Listed here are the band gaps of 10 crystals that contain tellurium, as obtained from DD-PBE0 calculations run in VASP. The crystal structures had been relaxed with r2SCAN before these calculations. Unlike the other columns, the mean atomic mass is taken from the formula, not from the calculations. It should be remembered that not all of these crystals need be makeable. The calculations do not decide this, and some exist only on paper.

```json
[
  {"crystal": "NaMg2AlTe4 (I-42m)", "band gap (eV)": 3.37, "mean atomic mass (u)": 76.1},
  {"crystal": "Mg2AlAuTe4 (I-42m)", "band gap (eV)": 2.01, "mean atomic mass (u)": 97.9},
  {"crystal": "Ga2TeSe2 (I4_1md)", "band gap (eV)": 2.61, "mean atomic mass (u)": 85.0},
  {"crystal": "Ga4Te2SeS3 (Cm)", "band gap (eV)": 2.93, "mean atomic mass (u)": 70.9},
  {"crystal": "Al2TeSe4 (I4/m)", "band gap (eV)": 2.13, "mean atomic mass (u)": 71.1},
  {"crystal": "Mg2AlAgTe4 (I-42m)", "band gap (eV)": 2.71, "mean atomic mass (u)": 86.7},
  {"crystal": "TeO2 (P2_12_12_1)", "band gap (eV)": 4.72, "mean atomic mass (u)": 53.2},
  {"crystal": "Ga2TeSeS (Cc)", "band gap (eV)": 2.78, "mean atomic mass (u)": 75.6},
  {"crystal": "MgZnCd2Te4 (Amm2)", "band gap (eV)": 1.88, "mean atomic mass (u)": 103.1},
  {"crystal": "Ga2TeS2 (I4_1md)", "band gap (eV)": 3.11, "mean atomic mass (u)": 66.2}
]
```

The largest band gap in the table belongs to TeO2, at 4.72 eV. The smallest belongs to MgZnCd2Te4, at 1.88 eV. In most cases, the crystals with a larger band gap are those with a lower mean atomic mass. The tendency does not hold for NaMg2AlTe4 and Ga4Te2SeS3. With 3.37 eV against 2.93 eV, NaMg2AlTe4 has the larger band gap, but with 76.1 u against 70.9 u, its mean atomic mass is higher.